The table below lists the calculated outward shift of the neighbours and maximum shift of a host atom of 8 point defects in crystals that contain yttrium. All values were obtained with SevenNet-0 in SevenNet 0.13.0.

```
crystal    crystal structure                                                      defect  mean outward shift of neighbours (Å)  max. shift of a host atom (Å)
Y2Sc3N5                 C2/m            Y-on-Sc antisite (site 1 of 2), cell of 30 atoms                                 0.068                           0.08
YAlO3                   Imma                   O vacancy (5-fold site), cell of 39 atoms                                -0.058                           0.08
Y3Sc2GaN6               P3m1            Sc-on-Y antisite (site 3 of 3), cell of 36 atoms                                -0.084                           0.10
LaYTe6                     –  Te vacancy (next to 4 Te and 2 Y), sheet, cell of 31 atoms                                 0.044                           0.12
Y2BiO2                I4/mmm                                 O vacancy, cell of 24 atoms                                 0.210                           0.22
LaYO3                   P3m1                   O vacancy (site 8 of 9), cell of 44 atoms                                 0.200                           0.38
Y2TaNbO8                  C2                   Y vacancy (site 2 of 2), cell of 23 atoms                                 0.197                           0.39
YN               zinc blende                                 Y vacancy, cell of 31 atoms                                 0.420                           0.42
```

The largest outward shift of the neighbours in the table belongs to the Y vacancy in YN, at 0.420 Å, and the smallest to the Sc-on-Y antisite in Y3Sc2GaN6, at -0.084 Å. When the crystals are compared pairwise, the one with the larger maximum shift of a host atom mostly has the larger outward shift of the neighbours too. Not every pair follows the rule. For the Y vacancy in Y2TaNbO8 the maximum shift of a host atom is 0.39 Å and for the O vacancy in Y2BiO2 it is 0.22 Å, yet the outward shift of the neighbours of the Y vacancy in Y2TaNbO8 (0.197 Å) is smaller than that of the O vacancy in Y2BiO2 (0.210 Å).